Calculated values of maximum zone-centre phonon frequency without LO shift and volume per atom are tabulated for 14 crystals of space group Pmmm. The method is PBE and the program CP2K 2026.2.

| crystal | max. phonon at Γ, no LO shift (cm⁻¹) | volume per atom (Å³) |
|---|---|---|
| HfSi2SnO8 | 882.3 | 10.50 |
| AlCoCu | 410.9 | 14.32 |
| VWSi2 | 404.7 | 13.75 |
| TiNbSi2 | 389.6 | 15.32 |
| HfVSi2 | 382.7 | 15.29 |
| TiAlCoPt | 357.3 | 13.93 |
| ZrTaGe2 | 280.5 | 18.22 |
| TiTaW2 | 276.5 | 16.52 |
| KAgPdBr4 | 247.3 | 31.55 |
| TiCoPtRu | 236.7 | 13.68 |
| BaSrGa4 | 203.3 | 28.42 |
| CsGeI2Cl | 137.2 | 39.52 |
| Cs2Ge2I3Br3 | 120.8 | 40.05 |
| Cs2Pb2I3Br3 | 108.3 | 48.72 |

The maximum zone-centre phonon frequency without LO shift tends to fall as the volume per atom rises. TiNbSi2 and TiCoPtRu go against this: TiNbSi2 has the larger volume per atom (15.32 Å³ against 13.68 Å³), yet its maximum zone-centre phonon frequency without LO shift is higher (389.6 cm⁻¹ against 236.7 cm⁻¹). Splitting the table, the 3 crystals that contain iodine average 42.76 Å³ in volume per atom, while the others average 17.41 Å³.

Bear in mind that PBE usually overestimates volumes slightly, and the densities are correspondingly a little low. These results say nothing about whether every crystal listed can actually be made. Some of them exist only on paper.